### Computed band gaps for crystals of four elements

Using GPAW at the GLLB-SC level, I obtained the band gaps of 15 crystals of four elements, as listed below. Before these calculations, I relaxed the crystal structures with PBE. Unlike the other columns, the mean atomic mass comes from the formula and not from any calculation.

| crystal | band gap (eV) | mean atomic mass (u) |
|---|---|---|
| Mg2SiGeN4 (P2_1) | 5.51 | 25.67 |
| ZrSi4GeN8 (Pm) | 4.39 | 27.73 |
| NaLiSb2F12 (R-3m) | 8.89 | 31.34 |
| YAl2InN4 (P-42m) | 2.59 | 39.21 |
| Na2LiBr2Cl (P3m1) | 7.97 | 41.36 |
| Al2Ga2AsP3 (Amm2) | 2.33 | 45.16 |
| HfSiSnO6 (P2) | 6.60 | 46.81 |
| TiSiPb2O6 (P4/mmm) | 2.64 | 58.63 |
| Ga3InAsP3 (Amm2) | 0.92 | 61.48 |
| Zn2CdSeS2 (Imm2) | 2.24 | 64.38 |
| GaIn3AsP3 (Pm) | 0.61 | 72.75 |
| AuSn2BiO6 (Pmm2) | 1.89 | 73.94 |
| MgCdTeS (Cm) | 2.63 | 74.09 |
| MgHg3Ge2Se8 (C2) | 1.18 | 100.22 |
| CdPbTeSe (Pmm2) | 1.10 | 131.55 |

In most cases, the crystal with the higher mean atomic mass has the smaller band gap. I note an exception in MgCdTeS and Ga3InAsP3: MgCdTeS has the higher mean atomic mass (74.09 u, against 61.48 u for Ga3InAsP3), while its band gap of 2.63 eV is larger than the 0.92 eV of Ga3InAsP3. Likewise, Na2LiBr2Cl has a higher mean atomic mass than ZrSi4GeN8 (41.36 u against 27.73 u), but I find its band gap to be larger: 7.97 eV against 4.39 eV. Of the crystals in the table, 3 contain phosphorus. Their mean band gap is 1.29 eV, against 3.97 eV for the remaining ones. In this table NaLiSb2F12 has the largest band gap, 8.89 eV, and GaIn3AsP3 the smallest, 0.61 eV.